### Crystals of space group R3m that contain phosphorus: density, maximum zone-centre phonon frequency without LO shift and minimum optical phonon frequency

Calculations with PET-OMAD-S in UPET provide the density, maximum zone-centre phonon frequency without LO shift and minimum optical phonon frequency of the 9 crystals of space group R3m that contain phosphorus gathered in the table below. The column of mean atomic masses is derived from the formulae and does not depend on the calculations.

```
crystal	mean atomic mass (u)	density (g/cm³)	max. phonon at Γ, no LO shift (cm⁻¹)	min. optical phonon at Γ (cm⁻¹)
B5P3N2	17	3.1	993	160.09
GaBSbP	58	5.1	681	82.02
Al4GaAs2P3	42	3.3	448	49.85
Al3In2P5	47	3.5	447	43.25
Al4SbP3	40	3.0	434	51.68
Al5Sb4P	65	4.0	412	37.50
Ga4SbP3	62	4.7	360	45.43
In4SbP3	84	5.1	317	25.43
BiP	120	8.0	209	150.68
```

Of the crystals listed, B5P3N2 has the highest maximum zone-centre phonon frequency without LO shift, 993 cm⁻¹, and BiP the lowest, at 209 cm⁻¹. Comparing the mean atomic mass with the maximum zone-centre phonon frequency without LO shift, one finds that a higher mean atomic mass goes with a lower maximum zone-centre phonon frequency without LO shift in most of the table. The tendency does not hold everywhere. Compared with Al4SbP3, GaBSbP has the higher mean atomic mass (58 u against 40 u) but a maximum zone-centre phonon frequency without LO shift that is higher, 681 cm⁻¹ against 434 cm⁻¹. The maximum zone-centre phonon frequency without LO shift decreases throughout the series Al4SbP3 434 cm⁻¹, Ga4SbP3 360 cm⁻¹, In4SbP3 317 cm⁻¹, in which one element descends its group of the periodic table.